Table of lattice parameter a and band gap for crystals of space group P3m1 that contain phosphorus

The lattice parameter a and band gap reported here for 10 crystals of space group P3m1 that contain phosphorus are calculated values. I obtained them with SCAN, as implemented in GPAW 26.7.0, and list them in the table. The mean atomic mass follows from the formula and does not depend on the calculations.

```
crystal,a (Å),band gap (eV),mean atomic mass (u)
GaAlP2,3.860,1.8,40
GaBP2,3.515,0.6,36
Ga2AsP,3.927,1.2,61
B2AsP,3.275,1.3,32
Al3AsP2,3.916,1.7,36
Al2AsP,3.931,2.1,40
AlGa2AsP2,3.919,1.8,51
In2AsP,4.222,0.4,84
Ga3SbAsP,4.067,0.0,73
In3SbAsP,4.352,0.0,95
```

At 4.352 Å, the lattice parameter a of In3SbAsP is the largest in the table. The smallest lattice parameter a, 3.275 Å, belongs to B2AsP. I observe a general tendency for the lattice parameter a to be larger in crystals whose mean atomic mass is higher, with some exceptions. The trend breaks down for AlGa2AsP2 relative to Al2AsP. Its mean atomic mass is higher, at 51 u against 40 u, but its lattice parameter a is smaller, at 3.919 Å against 3.931 Å.